The table gives the distance to the site's neighbours and maximum atomic spin moment calculated for 11 point defects in crystals that contain oxygen. The calculations were performed with Quantum ESPRESSO at the PBEsol level.

| crystal | crystal structure | defect | mean distance to neighbours (Å) | max. spin moment of an atom (μB) |
|---|---|---|---|---|
| Sc2O3 | P-3m1 | 11.1% N | 2.39 | 0.602 |
| HfTiO4 | C2 | 25% F | 2.10 | 0.693 |
| Fe3PO7 | R3m | 14.3% F | 2.09 | 3.551 |
| ZrO2 | P4_2/nmc | Nb-doped, cell of 24 atoms | 2.00 | 0.430 |
| CdCuO2 | P3m1 | 12.5% Fe | 1.90 | 3.188 |
| Ca4Al6O13 | I-43m | 7.69% N | 1.87 | 0.570 |
| NbV3O8 | Pmm2 | 6.25% N | 1.87 | 0.818 |
| Cu2O | Pn-3m | Ni-doped, cell of 24 atoms | 1.82 | 0.422 |
| Sc3PO7 | R3m | 7.14% F | 1.71 | 0.127 |
| SiO2 | P1 | 12.5% N | 1.69 | 0.492 |
| TiP2O7 | Pa-3 | Si-doped, cell of 40 atoms | 1.61 | 0.131 |

The smallest maximum atomic spin moment is obtained for Sc3PO7 with 7.14% F, with 0.127 μB, and the largest for Fe3PO7 with 14.3% F, with 3.551 μB. In most cases, the maximum atomic spin moment is larger where the distance to the site's neighbours is larger. Contrary to this tendency, Sc2O3 with 11.1% N has a larger distance to the site's neighbours than CdCuO2 with 12.5% Fe (2.39 Å against 1.90 Å), while its maximum atomic spin moment is smaller (0.602 μB against 3.188 μB). For CdCuO2 with 12.5% Fe and NbV3O8 with 6.25% N, the distance to the site's neighbours is practically identical, at 1.90 Å and 1.87 Å, whereas the maximum atomic spin moment differs markedly, at 3.188 μB and 0.818 μB.